### Minimum direct gap and volume per atom across crystals of space group I4_1/amd

Take 9 crystals of space group I4_1/amd. Their minimum direct gap and volume per atom were worked out with vdW-DF-C09 in SIESTA, and that is what the table shows.

| crystal | minimum direct gap (eV) | volume per atom (Å³) |
|---|---|---|
| SiO2 | 6.44 | 8.8 |
| ZrSiO4 | 4.88 | 11.0 |
| TiO2 | 2.42 | 11.4 |
| CaCu2O2 | 1.35 | 12.8 |
| HfO2 | 4.56 | 13.9 |
| SrCu2O2 | 1.74 | 14.3 |
| ZrO2 | 4.00 | 14.3 |
| SnO2 | 1.19 | 14.4 |
| BaCu2O2 | 1.47 | 16.1 |

If you run down the column, SiO2 has the largest minimum direct gap at 6.44 eV, and SnO2 has the smallest at 1.19 eV. On the whole, the larger the volume per atom, the smaller the minimum direct gap, as a rule rather than without fail. The tendency does not hold for every pair. ZrO2 has the larger volume per atom (14.3 Å³ against 12.8 Å³ for CaCu2O2), yet its minimum direct gap of 4.00 eV is larger than that of CaCu2O2, at 1.35 eV. The mean minimum direct gap is 1.52 eV for the 3 crystals that contain copper and 3.92 eV for all the rest. The volume per atom of ZrO2 is 14.3 Å³ and that of SnO2 is 14.4 Å³, about the same. Their minimum direct gaps, though, come out quite different: 4.00 eV and 1.19 eV.